The effective hole mass and density of crystals of space group Imm2 that contain oxygen

For 16 crystals of space group Imm2 that contain oxygen, the effective hole mass and density were calculated with r2SCAN, using the unnamed plane-wave code. The results are collected in the table that follows. It should be kept in mind that such calculations say nothing about whether every one of these crystals can be synthesised. Some are known only as theoretical structures.

| crystal | hole mass (mₑ) | density (g/cm³) |
|---|---|---|
| Ba3In2Se3O3 | 0.6 | 5.49 |
| CdSiO3 | 0.9 | 6.42 |
| Ba3In2S3O3 | 1.1 | 5.04 |
| LuYSc2O6 | 1.2 | 6.03 |
| YScAl2O6 | 1.2 | 4.81 |
| BaHf2PbO6 | 1.2 | 9.15 |
| LuYIn2O6 | 1.3 | 7.41 |
| Si2GeSnO8 | 1.4 | 5.62 |
| TiSiGeSnO8 | 1.6 | 5.54 |
| HfSiGeSnO8 | 1.6 | 7.00 |
| ZrSiGeSnO8 | 1.6 | 5.77 |
| HfSi2SnO8 | 1.6 | 6.61 |
| Hf2SiSnO8 | 1.7 | 7.79 |
| SrHf2PbO6 | 1.8 | 8.99 |
| CsRbO2 | 2.0 | 4.28 |
| NaLi3Cu4O4 | 4.4 | 4.04 |

The highest density in the table belongs to BaHf2PbO6 (9.15 g/cm³), the lowest to NaLi3Cu4O4 (4.04 g/cm³). In this table, the effective hole mass and the density show no clear relation to each other.